**Comparing density of states near the Fermi level, maximum shift of a host atom, outward shift of the neighbours and defect formation energy in titanium vacancies**

What the table holds is the density of states near the Fermi level, maximum shift of a host atom, outward shift of the neighbours and defect formation energy of 6 titanium vacancies, and every value comes from an r2SCAN+D3(BJ) calculation run in VASP.

```json
[
  {"crystal": "TiWSe2S2", "crystal structure": "P-6m2", "defect": "Ti vacancy, cell of 23 atoms", "DOS within 0.4 eV of the Fermi level (states/eV per atom)": 0.141, "max. shift of a host atom (Å)": 1.0, "mean outward shift of neighbours (Å)": 0.0, "defect formation energy (eV)": 4.7},
  {"crystal": "TiS2", "crystal structure": "CdI2 type", "defect": "Ti vacancy, cell of 26 atoms", "DOS within 0.4 eV of the Fermi level (states/eV per atom)": 0.249, "max. shift of a host atom (Å)": 0.7, "mean outward shift of neighbours (Å)": 0.1, "defect formation energy (eV)": 3.0},
  {"crystal": "Ti2SnS6", "crystal structure": "P-31m", "defect": "Ti vacancy, cell of 26 atoms", "DOS within 0.4 eV of the Fermi level (states/eV per atom)": 0.094, "max. shift of a host atom (Å)": 0.8, "mean outward shift of neighbours (Å)": 0.0, "defect formation energy (eV)": 5.7},
  {"crystal": "TiSnTe2S2", "crystal structure": "P3m1", "defect": "Ti vacancy, cell of 23 atoms", "DOS within 0.4 eV of the Fermi level (states/eV per atom)": 0.290, "max. shift of a host atom (Å)": 0.4, "mean outward shift of neighbours (Å)": 0.0, "defect formation energy (eV)": 4.4},
  {"crystal": "TiTe2", "crystal structure": "CdI2 type", "defect": "Ti vacancy, cell of 26 atoms", "DOS within 0.4 eV of the Fermi level (states/eV per atom)": 0.433, "max. shift of a host atom (Å)": 0.1, "mean outward shift of neighbours (Å)": 0.0, "defect formation energy (eV)": 1.4},
  {"crystal": "HfTiSe4", "crystal structure": "P-3m1", "defect": "Ti vacancy, cell of 23 atoms", "DOS within 0.4 eV of the Fermi level (states/eV per atom)": 0.358, "max. shift of a host atom (Å)": 0.1, "mean outward shift of neighbours (Å)": 0.0, "defect formation energy (eV)": 6.6}
]
```

On the whole, density of states near the Fermi level and maximum shift of a host atom pull in opposite directions, in the sense that crystals whose density of states near the Fermi level is higher mostly have a smaller maximum shift of a host atom. Not every pair fits. With 0.141 states/eV per atom, the Ti vacancy in TiWSe2S2 has a higher density of states near the Fermi level than the Ti vacancy in Ti2SnS6 (0.094 states/eV per atom), and still its maximum shift of a host atom of 1.0 Å is larger than that of the Ti vacancy in Ti2SnS6, 0.8 Å.

Every defect is neutral. Its energy is for atoms exchanged with the pure elements.